Crystals that contain oxygen: Young's modulus and effective electron mass

The table lists the Young's modulus and effective electron mass of 7 crystals that contain oxygen, calculated with rev-vdW-DF2 in Quantum ESPRESSO.

\begin{tabular}{lrr}
\hline
crystal & Young's modulus (GPa) & electron mass (mₑ) \\
\hline
Cd3H4O5 (P-3m1) & 48 & 0.242 \\
BaSrTl4O4 (P2/m) & 45 & 0.272 \\
CdH2O2 (P-3m1) & 59 & 0.308 \\
PbO (P4/nmm) & 30 & 0.326 \\
MgH2O2 (P-3m1) & 96 & 0.433 \\
AlBCO (P3m1) & 158 & 0.512 \\
PdO2 (CdI2 type) & 116 & 0.719 \\
\hline
\end{tabular}

- The table shows a tendency for Young's modulus and effective electron mass to increase together: where the Young's modulus is higher, the effective electron mass is mostly larger.
- Cd3H4O5 and PbO run against this tendency. The Young's modulus of Cd3H4O5 is higher (48 GPa against 30 GPa), yet its effective electron mass is smaller (0.242 mₑ against 0.326 mₑ).
- Of all entries, the Young's modulus is highest for AlBCO, at 158 GPa, and lowest for PbO, at 30 GPa.